## Results for crystals that contain nickel: density and formation energy

Below are 15 crystals that contain nickel with their density and formation energy, each calculated in GPAW using PBEsol.

```
crystal     structure  density (g/cm³)  formation energy (eV/atom)
Co3NiCu3Ag      P-6m2              9.5                      0.2227
InCo2Ni        I4/mmm              9.6                      0.1206
Ni2CuMo       Heusler              9.7                      0.0946
NiCu4Ag            Pm              9.6                      0.0782
Fe2NiW2          Cmmm             14.5                      0.0750
CdNi4Ge         P-6m2              9.4                     -0.0611
LiY2MgNi         Cmmm              3.9                     -0.1847
CoNiB            Fmmm              8.4                     -0.3129
Ni3Si5Bi         P3m1              6.4                     -0.3146
AlNiCu           Imm2              7.0                     -0.3522
NiP2             C2/c              4.7                     -0.4317
Co2NiRuSi8       Cmmm              5.3                     -0.4832
Co2NiRuSi8         Cm              5.3                     -0.4875
NiIr2Si6         Immm              7.8                     -0.5286
Al3NiCuRh        Amm2              6.7                     -0.6545
```

The density is highest for Fe2NiW2, at 14.5 g/cm³, and lowest for LiY2MgNi, at 3.9 g/cm³. As a rule, where the formation energy is higher, the density is higher too. Exceptions exist, among them LiY2MgNi and NiIr2Si6. The formation energy of LiY2MgNi is higher (-0.1847 eV/atom versus -0.5286 eV/atom), while its density is lower (3.9 g/cm³ versus 7.8 g/cm³).